## Density and lattice parameter a for a set of crystals with the rock-salt structure that contain oxygen

Here are the density and lattice parameter a I calculated for 7 crystals with the rock-salt structure that contain oxygen, using CHGNet 0.3.0 as implemented in the chgnet package. Unlike the other columns, the mean atomic mass was not calculated but simply taken from the formula.

<table>
<tr><th>crystal</th><th>density (g/cm³)</th><th>a (Å)</th><th>mean atomic mass (u)</th></tr>
<tr><td>HgO</td><td>11.9</td><td>4.94</td><td>108</td></tr>
<tr><td>FeO</td><td>5.6</td><td>4.39</td><td>36</td></tr>
<tr><td>SnO</td><td>6.7</td><td>5.12</td><td>67</td></tr>
<tr><td>CaO</td><td>3.3</td><td>4.85</td><td>28</td></tr>
<tr><td>CdO</td><td>7.8</td><td>4.78</td><td>64</td></tr>
<tr><td>MgO</td><td>3.5</td><td>4.26</td><td>20</td></tr>
<tr><td>ZnO</td><td>6.7</td><td>4.33</td><td>41</td></tr>
</table>

SnO comes out with the largest lattice parameter a in the table (5.12 Å), and MgO with the smallest lattice parameter a (4.26 Å). The lattice parameter a follows the mean atomic mass fairly well, in the sense that crystals whose mean atomic mass is higher mostly have a larger lattice parameter a too. An example that does not follow the pattern is ZnO, whose mean atomic mass of 41 u exceeds the 28 u of CaO, while the lattice parameter a of ZnO (4.33 Å) is smaller than that of CaO (4.85 Å). Take ZnO 4.33 Å, CdO 4.78 Å, HgO 4.94 Å, where one element moves down its group and the rest stay the same. The lattice parameter a goes up at every step.